**Sheets that contain zirconium: layer spacing and effective hole mass**

The layer spacing and effective hole mass given here for 20 sheets that contain zirconium are computed values. They come from r2SCAN+D3(BJ) calculations carried out with VASP 6.6.1.

\begin{tabular}{lrrr}
\hline
crystal & form & layer spacing (Å) & hole mass (mₑ) \\
\hline
ZrHf2Se6 & 2 layers & 6.221 & 0.20 \\
ZrHf4Se10 & 2 layers & 6.219 & 0.20 \\
ZrHfSe4 & 2 layers & 6.207 & 0.20 \\
Zr2Se3S & 2 layers & 6.133 & 0.22 \\
ZrHf3Se3S5 & 2 layers & 6.051 & 0.23 \\
ZrHfSe2S2 & 2 layers & 6.056 & 0.23 \\
ZrSeS & 2 layers & 6.084 & 0.24 \\
ZrHf2Se2S4 & 2 layers & 6.011 & 0.24 \\
ZrHf2Te2S4 & 2 layers & 6.494 & 0.25 \\
ZrHfTiS6 & 2 layers & 5.822 & 0.25 \\
ZrHfS4 & 2 layers & 5.882 & 0.28 \\
ZrIN & 2 layers & 9.508 & 0.32 \\
ZrHf2TiBr4N4 & 2 layers & 8.610 & 0.39 \\
ZrHfSn2S8 & 2 layers & 5.952 & 0.43 \\
ZrSn3Se8 & 2 layers & 6.231 & 0.52 \\
ZrBrN & 3 layers & 8.722 & 0.53 \\
ZrPtSe2S2 & 2 layers & 5.898 & 0.68 \\
ZrNCl & 2 layers & 9.221 & 1.40 \\
ZrS2 & 5 layers & 5.845 & 2.76 \\
ZrMo2O8 & 2 layers & 6.021 & 4.92 \\
\hline
\end{tabular}

In effective hole mass, ZrSn3Se8 and ZrBrN are almost the same, with 0.52 mₑ and 0.53 mₑ. In layer spacing, they differ markedly, with 6.231 Å and 8.722 Å. Knowing the effective hole mass of a crystal in this table does not help predict its layer spacing.